**The substitution energy, change in volume per atom and distance to the site's neighbours of selected bromine-doped crystals, as calculated**

The data set covers 15 bromine-doped crystals. For each of them the substitution energy, change in volume per atom and distance to the site's neighbours were calculated in GPAW 26.7.0 with PBE+D3(BJ), and the results are listed in the table.

| crystal | crystal structure | defect | substitution energy (eV) | change in volume (%) | mean distance to neighbours (Å) |
|---|---|---|---|---|---|
| MoTeS | P-3m1 | Br-doped, cell of 24 atoms | 0.98 | 1.0 | 2.61 |
| WMoSeS3 | Pm | Br-doped, cell of 24 atoms | 1.05 | 0.1 | 2.63 |
| WMoTeS3 | P-6m2 | Br-doped, cell of 36 atoms | 1.90 | 0.9 | 2.64 |
| NbWS4 | P-6m2 | Br-doped, cell of 24 atoms | 1.02 | 1.5 | 2.65 |
| Ga2SeS | P-6m2 | Br-doped, cell of 32 atoms | 0.81 | 0.7 | 2.68 |
| Ga8Se5S3 | Cm | Br-doped, cell of 32 atoms | 1.13 | 1.5 | 2.71 |
| TaS2 | CdI2 type | Br-doped, cell of 27 atoms | -0.08 | 2.7 | 2.72 |
| ZrTiS4 | P-3m1 | Br-doped, cell of 24 atoms | -0.09 | 1.1 | 2.74 |
| HfSnSeS3 | P3m1 | Br-doped, cell of 24 atoms | 0.25 | 0.7 | 2.78 |
| Zr2HfSeS5 | P3m1 | Br-doped, cell of 36 atoms | -0.53 | 0.0 | 2.78 |
| HfTaTe2Se2 | Pm | Br-doped, cell of 24 atoms | -0.06 | 1.3 | 2.78 |
| HfSiTe | P4/nmm | Br-doped, cell of 24 atoms | -0.45 | 1.4 | 2.85 |
| SnSeS | Cm | Br-doped, cell of 24 atoms | -0.41 | 1.7 | 2.88 |
| GaIn3TeSe3 | P3m1 | Br-doped, cell of 32 atoms | 0.45 | 0.8 | 2.88 |
| BiSbTe2Se | R3m | Br-doped, cell of 30 atoms | -0.28 | 0.4 | 3.07 |

Among the crystals listed, the highest substitution energy belongs to Br-doped WMoTeS3 (1.90 eV) and the lowest substitution energy to Br-doped Zr2HfSeS5 (-0.53 eV). Looking at the distance to the site's neighbours and the substitution energy side by side, one tends to fall as the other rises: a larger distance to the site's neighbours mostly comes with a lower substitution energy. An example that runs the other way is Br-doped GaIn3TeSe3, whose distance to the site's neighbours of 2.88 Å is larger than the 2.74 Å of Br-doped ZrTiS4, while its substitution energy, 0.45 eV, is higher than the -0.09 eV found for Br-doped ZrTiS4. The same kind of departure appears when Br-doped Ga8Se5S3 is compared with Br-doped MoTeS. The distance to the site's neighbours of Br-doped Ga8Se5S3 is larger, at 2.71 Å versus 2.61 Å, while its substitution energy is higher, at 1.13 eV versus 0.98 eV. Taken together, the 3 crystals in the table that contain tungsten reach a mean substitution energy of 1.32 eV, while the others average 0.14 eV. With distances to the site's neighbours of 2.71 Å and 2.72 Å, Br-doped Ga8Se5S3 and Br-doped TaS2 are almost alike in this respect, yet their substitution energies differ clearly, at 1.13 eV and -0.08 eV. The energies listed for the defects assume that the defects are neutral and that atoms are exchanged with the pure elements.